Mean nearest-neighbour distances of crystals that contain iron

For 12 crystals that contain iron we have calculated the mean nearest-neighbour distances with MACE-MPA-0, and the runs were done in MACE. The results are tabulated below. The column of mean atomic mass comes from the chemical formula, not from the calculations.

| crystal | structure | mean nearest-neighbour distance (Å) | mean atomic mass (u) |
|---|---|---|---|
| Fe2S3O12 | R-3 | 1.5449 | 24 |
| ScTiFe2O6 | R3 | 1.9761 | 30 |
| AlFe2B2 | Cmmm | 1.9790 | 32 |
| Fe2Si | P-3m1 | 2.3930 | 47 |
| Fe3Ni6Si2Ge | P-3m1 | 2.4415 | 54 |
| MnFe3 | Pmma | 2.4482 | 56 |
| Ga2FeMoGe2 | P-4m2 | 2.4811 | 73 |
| FeCo3 | Cmmm | 2.5104 | 58 |
| Fe3CoNi6Pt2 | Pm | 2.5266 | 81 |
| Ta2FeRu | P4/mmm | 2.6746 | 130 |
| MnFePt2 | I-4m2 | 2.6900 | 125 |
| FePd3 | P4/mmm | 2.7561 | 94 |

The mean nearest-neighbour distance is largest for FePd3 (2.7561 Å) and smallest for Fe2S3O12 (1.5449 Å). On the whole, crystals with a higher mean atomic mass also have a larger mean nearest-neighbour distance. The tendency is not without exceptions. Compare Ta2FeRu and FePd3. Although Ta2FeRu has the higher mean atomic mass (130 u, with 94 u for FePd3), its mean nearest-neighbour distance is smaller, at 2.6746 Å against 2.7561 Å.